### Table of effective electron mass and minimum direct gap: crystals that contain aluminium

For this sheet I ran RPBE+D3 calculations in GPAW 26.7.0 on 10 crystals that contain aluminium. The table gives the resulting effective electron mass and minimum direct gap. I did not relax the structures again, as this had been done beforehand with PBE. I obtained the mean atomic mass from the formula of each crystal, not from the calculations.

```json
[
  {"crystal": "AlGa2P3", "structure": "P6_3mc", "electron mass (mₑ)": 0.342, "minimum direct gap (eV)": 1.7, "mean atomic mass (u)": 43.23},
  {"crystal": "Al5GaN6", "structure": "P31m", "electron mass (mₑ)": 0.283, "minimum direct gap (eV)": 3.7, "mean atomic mass (u)": 24.06},
  {"crystal": "AlGa3O6", "structure": "Cm", "electron mass (mₑ)": 0.267, "minimum direct gap (eV)": 2.6, "mean atomic mass (u)": 33.21},
  {"crystal": "AlGa2InO6", "structure": "R3", "electron mass (mₑ)": 0.235, "minimum direct gap (eV)": 2.6, "mean atomic mass (u)": 37.72},
  {"crystal": "AlGa2N3", "structure": "P6_3mc", "electron mass (mₑ)": 0.207, "minimum direct gap (eV)": 2.4, "mean atomic mass (u)": 34.74},
  {"crystal": "AlGa3Se6", "structure": "Cm", "electron mass (mₑ)": 0.189, "minimum direct gap (eV)": 0.8, "mean atomic mass (u)": 71.00},
  {"crystal": "AlGa3S6", "structure": "Cm", "electron mass (mₑ)": 0.187, "minimum direct gap (eV)": 1.3, "mean atomic mass (u)": 42.85},
  {"crystal": "AlGaInP3", "structure": "P3m1", "electron mass (mₑ)": 0.127, "minimum direct gap (eV)": 1.1, "mean atomic mass (u)": 50.74},
  {"crystal": "AlIn5P6", "structure": "P3m1", "electron mass (mₑ)": 0.074, "minimum direct gap (eV)": 0.8, "mean atomic mass (u)": 65.58},
  {"crystal": "AlGa2As3", "structure": "P6_3mc", "electron mass (mₑ)": 0.049, "minimum direct gap (eV)": 0.7, "mean atomic mass (u)": 65.20}
]
```

In most cases, the crystal with the larger effective electron mass also has the larger minimum direct gap. The tendency does not hold for AlGa2P3 and AlGa2InO6: although the effective electron mass of AlGa2P3 (0.342 mₑ) is larger than that of AlGa2InO6 (0.235 mₑ), the minimum direct gap of AlGa2P3 (1.7 eV) is smaller than that of AlGa2InO6 (2.6 eV).

The effective electron mass is largest for AlGa2P3, with 0.342 mₑ, and smallest for AlGa2As3, with 0.049 mₑ. I find no steady trend in the effective electron mass as one element is replaced by the next heavier one in its group: AlGa2N3 0.207 mₑ, AlGa2P3 0.342 mₑ, AlGa2As3 0.049 mₑ.